Computed mean nearest-neighbour distance, lattice parameter b, Poisson's ratio and bulk modulus for a set of crystals of space group Pm that contain sulfur

Tblite calculations at the GFN1-xTB level supplied the mean nearest-neighbour distance, lattice parameter b, Poisson's ratio and bulk modulus of the 8 crystals of space group Pm that contain sulfur collected here.

| crystal | mean nearest-neighbour distance (Å) | b (Å) | Poisson's ratio | bulk modulus (GPa) |
|---|---|---|---|---|
| TiMoS4 | 2.41 | 3.2913 | 0.34 | 50 |
| W2Mo2SeS7 | 2.43 | 3.2375 | 0.27 | 57 |
| TaWMo2Se3S5 | 2.46 | 3.2378 | 0.27 | 54 |
| WMoSe2S2 | 2.46 | 3.2703 | 0.25 | 54 |
| ReW3Se6S2 | 2.49 | 3.2299 | 0.26 | 53 |
| Nb2Mo2SeS5 | 2.50 | 3.3144 | 0.24 | 71 |
| Nb2Mo2Se3S3 | 2.52 | 3.3573 | 0.25 | 65 |
| Nb2Mo2Se5S | 2.57 | 3.3866 | 0.25 | 65 |

No other crystal in the table reaches the mean nearest-neighbour distance of Nb2Mo2Se5S, 2.57 Å, and none falls below that of TiMoS4, 2.41 Å. As a rule, though not without exceptions, the mean nearest-neighbour distance is smaller where the Poisson's ratio is higher. Nb2Mo2Se5S and Nb2Mo2SeS5 do not fit the pattern. The Poisson's ratio of Nb2Mo2Se5S, 0.25, is higher than that of Nb2Mo2SeS5, 0.24, but its mean nearest-neighbour distance is larger: 2.57 Å versus 2.50 Å.